## Fermi velocity and density of states near the Fermi level for a set of crystals with the fcc structure

Below are 6 crystals with the fcc structure. Their Fermi velocity and density of states near the Fermi level come from LDA+SOC calculations run in Elk. These values rest on structures relaxed earlier with PBE.

| crystal | mean Fermi velocity (×10⁵ m/s) | DOS within 0.2 eV of the Fermi level (states/eV per atom) |
|---|---|---|
| Al | 15.18 | 0.401 |
| Sb | 13.02 | 0.708 |
| Au | 12.54 | 0.311 |
| Co | 3.48 | 1.219 |
| Ti | 3.42 | 1.743 |
| Ni | 2.70 | 1.767 |

The highest Fermi velocity in the set belongs to Al at 15.18 ×10⁵ m/s, the lowest to Ni at 2.70 ×10⁵ m/s. The Fermi velocity and the density of states near the Fermi level tend to run against each other. A higher Fermi velocity usually comes with a lower density of states near the Fermi level. One case against the tendency: Al has a Fermi velocity of 15.18 ×10⁵ m/s and Au one of 12.54 ×10⁵ m/s, but the density of states near the Fermi level of Al (0.401 states/eV per atom) is higher than that of Au (0.311 states/eV per atom).